This table reports calculated formation energy and density for 11 crystals that contain calcium. The calculations used PET-OMat-S in UPET.

```
crystal              formation energy (eV/atom)  density (g/cm³)
CaLa5 (C2/m)                              0.028              5.4
SrCa (P4/mmm)                             0.018              2.2
CaZrSi2Pb2 (Imm2)                        -0.053              6.5
CaAl2Si2 (P4mm)                          -0.139              2.1
CaHfAg2Sn4 (P4/mmm)                      -0.261              8.1
CaZrNi6B (P4mm)                          -0.308              7.1
CaAg2Pt3 (Cmmm)                          -0.363             11.8
CaCu2Ge2 (I4/mmm)                        -0.375              5.9
CaGaCuP2 (I-4m2)                         -0.501              4.3
Ca6SiGeN2 (Fm-3m)                        -0.705              2.7
CaPd2Ge2 (I4/mmm)                        -0.707              6.8
```

Within the present data, the density gives no clear indication of the formation energy. A mean density of 3.8 g/cm³ is found for the 3 crystals that contain silicon, against 6.5 g/cm³ for the rest.